**Density of states near the Fermi level and volume per atom for a set of crystals of space group P-3m1 that contain nitrogen**

For 7 crystals of space group P-3m1 that contain nitrogen, the density of states near the Fermi level and volume per atom were calculated with SCAN using VASP. The values are given below.

```
crystal,DOS within 0.2 eV of the Fermi level (states/eV per atom),volume per atom (Å³)
VWN2,0.49,9.29
HfTi2N3,0.35,10.15
NbMoN2,0.39,10.35
Hf3CN2,0.24,11.68
Zr3CN2,0.29,12.38
ZrTi2N3,0.36,10.33
Ti2MoN3,0.50,9.65
```

Where a crystal has a larger volume per atom than another, its density of states near the Fermi level is in most cases lower. Exceptions exist, such as NbMoN2 compared with HfTi2N3. The volume per atom of NbMoN2 (10.35 Å³) is larger than that of HfTi2N3 (10.15 Å³), but its density of states near the Fermi level (0.39 states/eV per atom) is higher than 0.35 states/eV per atom. The smallest volume per atom is obtained for VWN2 (9.29 Å³) and the largest volume per atom for Zr3CN2 (12.38 Å³).